Calculated band gap, mean nearest-neighbour distance and formation energy for crystals of space group Amm2 that contain selenium

The table lists the band gap, mean nearest-neighbour distance and formation energy of 13 crystals of space group Amm2 that contain selenium, all calculated with r2SCAN in VASP 6.6.1.

| crystal | band gap (eV) | mean nearest-neighbour distance (Å) | formation energy (eV/atom) |
|---|---|---|---|
| Li4TeSeO8 | 3.29 | 1.803 | −1.5521 |
| Mg3CdSeS3 | 2.54 | 2.481 | −1.3962 |
| Zn3CdSeS3 | 1.60 | 2.389 | −0.8627 |
| Mg2CdHgSeS3 | 1.56 | 2.495 | −1.0368 |
| Zn4AlGaAg2Se8 | 1.43 | 2.446 | −0.7343 |
| Cd4SeS3 | 1.29 | 2.560 | −0.7782 |
| Zn2Cd2TeSeS2 | 1.09 | 2.466 | −0.7304 |
| Cd4Te3Se | 0.83 | 2.752 | −0.5964 |
| Ta3VSe10 | 0.43 | 2.361 | −0.4564 |
| Zn2Cu4SiGeSe8 | 0.28 | 2.374 | −0.4620 |
| CdAu2GeSe4 | 0.00 | 2.495 | −0.1593 |
| Cu4Hg2GeSnSe8 | 0.00 | 2.458 | −0.3130 |
| CdHg3TeSeS2 | 0.00 | 2.620 | −0.3009 |

- In most pairs of crystals, the one with the higher formation energy has the smaller band gap.
- Compare Zn3CdSeS3 and Mg2CdHgSeS3: the formation energy is −0.8627 eV/atom for Zn3CdSeS3 and −1.0368 eV/atom for Mg2CdHgSeS3, while the band gap is 1.60 eV and 1.56 eV. Against the tendency, the band gap of Zn3CdSeS3 is larger.
- Of all entries, CdAu2GeSe4 has the highest formation energy, −0.1593 eV/atom, and Li4TeSeO8 the lowest, −1.5521 eV/atom.
- Among the 3 crystals that contain germanium, the formation energy averages −0.3114 eV/atom. Outside this group the average is −0.8444 eV/atom.